# Ionisation energy, electron affinity and minimum direct gap in films that contain tin

Here we look at 10 films that contain tin. The table shows their ionisation energy, electron affinity and minimum direct gap. We calculated these values with LAK, using VASP. All structures had been relaxed in advance. That relaxation used PBEsol, a different method.

| crystal | crystal structure | film | ionisation energy (eV) | electron affinity (eV) | minimum direct gap (eV) |
|---|---|---|---|---|---|
| GeSnO4(010) | Cmmm | 9.8 Å | 7.497 | 6.0 | 1.6 |
| SnO2(0001) | P3_221 | 10.4 Å | 7.675 | 5.4 | 2.3 |
| SnSiO4(010) | Cmmm | 9.7 Å | 7.292 | 5.3 | 2.1 |
| HfSnO4(010) | Cmmm | 13.6 Å | 7.720 | 5.2 | 2.6 |
| MgSnN2(11-20) | P3m1 | 5.1 Å | 5.353 | 4.8 | 0.6 |
| Sn3Se2S(10-10) | P-3m1 | 10.8 Å | 4.419 | 3.9 | 0.5 |
| Sn3Te2Se(10-10) | P-3m1 | 15.1 Å | 4.087 | 3.9 | 0.2 |
| PbSnS2(10-10) | R-3m | 8.3 Å | 4.582 | 3.8 | 0.8 |
| GeSnTe2(010) | Cm | 8.6 Å | 4.426 | 3.8 | 0.7 |
| MgGe3SnO8(100) | – | 10 Å, Sn at the surface | 6.349 | 2.3 | 4.1 |

Which crystal has the highest ionisation energy? The answer is HfSnO4(010), with 7.720 eV. The lowest ionisation energy is found for Sn3Te2Se(10-10), with 4.087 eV. The ionisation energy and the minimum direct gap tend to move together. Where the ionisation energy is higher, the minimum direct gap is usually larger too. A few crystals may not follow this. Not every crystal follows this trend. Compare GeSnO4(010) with MgGe3SnO8(100). GeSnO4(010) has the higher ionisation energy of the two, 7.497 eV against 6.349 eV. Yet its minimum direct gap is smaller, 1.6 eV against 4.1 eV. Some crystals contain oxygen. There are 5 of them. On average, their ionisation energy is 7.307 eV. For the others, the average is 4.573 eV.